Using UPET with PET-OMat-S, the Young's modulus, elastic constant C11, elastic constant C12 and maximum zone-centre phonon frequency without LO shift were calculated for 15 crystals that contain cobalt, and the table below presents them side by side.

```
crystal                Young's modulus (GPa)  C11 (GPa)  C12 (GPa)  max. phonon at Γ, no LO shift (cm⁻¹)
CoPdSn2 (P-3m1)                        112.2      144.5         99                                 217.9
AlFeCo3Pd3 (P-4m2)                     130.4      160.0        132                                 304.8
Fe5Co4Ni (P4/mmm)                      146.8      191.3        161                                 268.1
Co5NiAg6 (P3m1)                        109.7      198.8        110                                 265.6
AlCo2Ru (Heusler)                      155.8      205.2        177                                 306.4
CoIr2Si6 (I4/mmm)                      103.0      220.6         99                                 361.9
CoPtGe (half-Heusler)                  124.2      223.7        153                                 245.2
MnFe2CoNi8 (P4/mmm)                    231.4      226.4        131                                 280.6
Zr2Co2SbAs (R3m)                       197.0      228.6         71                                 254.3
Fe3CoNiPt (P4mm)                       181.1      263.3        108                                 256.6
Fe6CoPt (R-3m)                         205.9      290.6        114                                 259.6
AlCo4Mo (F-43m)                        224.0      292.5        165                                 414.2
Fe2Co3Ni2 (I4mm)                       170.6      311.9         59                                 297.0
Ti3NbCo8 (P-4m2)                       252.4      325.1         96                                 361.0
Co2Ni2Ru (R-3m)                        268.0      371.9        135                                 279.2
```

Of all the crystals in the table, Co2Ni2Ru has the highest Young's modulus, at 268.0 GPa, whereas CoIr2Si6 has the lowest Young's modulus, at 103.0 GPa. Crystals with a higher elastic constant C11 tend to have a higher Young's modulus as well, although this is a tendency rather than a strict rule. A counterexample is provided by Fe2Co3Ni2, whose elastic constant C11 of 311.9 GPa is higher than the 226.4 GPa of MnFe2CoNi8, while its Young's modulus (170.6 GPa) is nevertheless lower than the 231.4 GPa of MnFe2CoNi8. Although CoPtGe and MnFe2CoNi8 hardly differ in elastic constant C11 (223.7 GPa and 226.4 GPa), they are clearly apart in Young's modulus, the values being 124.2 GPa for CoPtGe and 231.4 GPa for MnFe2CoNi8.